## Crystals that contain scandium: elastic constant C11 and longitudinal speed of sound

Listed here are 12 crystals that contain scandium with their elastic constant C11 and longitudinal speed of sound, calculated at the SevenNet-0 level using SevenNet 0.13.0.

<table>
<tr><th>crystal</th><th>C11 (GPa)</th><th>longitudinal speed of sound (km/s)</th></tr>
<tr><td>ScGaAu2Se4 (P-3m1)</td><td>57.40</td><td>3.2</td></tr>
<tr><td>Lu2ScAlO6 (R3)</td><td>306.39</td><td>6.0</td></tr>
<tr><td>ScAlO3 (R3m)</td><td>290.43</td><td>9.1</td></tr>
<tr><td>ScTaC2 (R-3m)</td><td>394.51</td><td>6.9</td></tr>
<tr><td>ScInO3 (R-3c)</td><td>271.05</td><td>6.4</td></tr>
<tr><td>ScGaAu2S4 (P-3m1)</td><td>61.88</td><td>3.7</td></tr>
<tr><td>YScAlInO6 (R3)</td><td>260.96</td><td>6.7</td></tr>
<tr><td>ScPd3 (Cu3Au type)</td><td>184.23</td><td>4.6</td></tr>
<tr><td>Sr2ScNbO6 (P4/mmm)</td><td>296.89</td><td>7.1</td></tr>
<tr><td>ScAlInBiO6 (R3)</td><td>229.45</td><td>5.6</td></tr>
<tr><td>LiSc2Co (Heusler)</td><td>111.57</td><td>4.9</td></tr>
<tr><td>ScPt3 (Cu3Au type)</td><td>231.80</td><td>3.8</td></tr>
</table>

The elastic constant C11 is highest for ScTaC2 and lowest for ScGaAu2Se4, with values of 394.51 GPa and 57.40 GPa. The table shows a general trend of higher longitudinal speeds of sound in crystals with higher elastic constants C11. Compared with ScAlO3, Lu2ScAlO6 has a higher elastic constant C11, 306.39 GPa against 290.43 GPa. Its longitudinal speed of sound, however, is lower: 6.0 km/s for Lu2ScAlO6 and 9.1 km/s for ScAlO3.